Listed below are the density of states near the Fermi level, maximum shift of a host atom, defect formation energy and outward shift of the neighbours of 14 point defects in crystals that contain nickel, as calculated in VASP with PBEsol.

```
crystal	crystal structure	defect	DOS within 0.4 eV of the Fermi level (states/eV per atom)	max. shift of a host atom (Å)	defect formation energy (eV)	mean outward shift of neighbours (Å)
CoNi3	Cmmm	Ni-on-Co antisite, cell of 32 atoms	1.347	0.01	-0.1	0.0
CoNiPt	P3m1	Co-on-Pt antisite, cell of 27 atoms	1.208	0.05	0.0	0.0
Ni4CuAgSn2	R-3m	Ni-on-Cu antisite, cell of 32 atoms	0.559	0.03	0.1	0.0
Li2InNi	F-43m	Ni-on-Li antisite (next to 4 In and 4 Li), cell of 32 atoms	0.444	0.06	0.3	0.0
CoNi3Si8	Pm-3m	Ni-on-Si antisite, cell of 24 atoms	0.316	0.10	0.5	0.1
Ni3Sn	P6_3/mmc	Ni vacancy, cell of 23 atoms	0.772	0.08	0.6	0.0
FeNiB2	Amm2	B vacancy (site 2 of 2), cell of 23 atoms	0.494	0.07	1.0	0.0
Ni3Si	P4/mmm	Ni vacancy (site 2 of 2), +2% biaxial strain in the (001) plane, cell of 31 atoms	0.556	0.05	1.1	0.0
CoNiB	Fmmm	Ni vacancy, −2.4% biaxial strain in the (100) plane, cell of 23 atoms	0.866	0.15	1.4	0.0
NiRu	R-3m	Ru vacancy, cell of 31 atoms	1.468	0.07	1.7	0.0
Al3NiRh2	P-3m1	Al vacancy (8-fold site), cell of 35 atoms	0.493	0.04	2.4	0.0
Ni3PtSi4	R3	Si-on-Pt antisite, cell of 32 atoms	0.367	0.26	2.7	0.0
CoNiSi4	R-3m	Ni vacancy, cell of 23 atoms	0.262	0.08	2.8	-0.1
AlCoNiRu	F-43m	Al vacancy, cell of 31 atoms	1.347	0.34	3.4	-0.2
```

Among these crystals, the density of states near the Fermi level is highest for the Ru vacancy in NiRu (1.468 states/eV per atom) and lowest for the Ni vacancy in CoNiSi4 (0.262 states/eV per atom). The defect formation energy does not appear to follow the density of states near the Fermi level in any consistent way across this set of crystals. Among the 4 crystals that contain silicon, the density of states near the Fermi level averages 0.375 states/eV per atom, whereas the remaining crystals average 0.900 states/eV per atom. Each defect is taken to be neutral, and its energy is calculated for the exchange of atoms with the pure elements.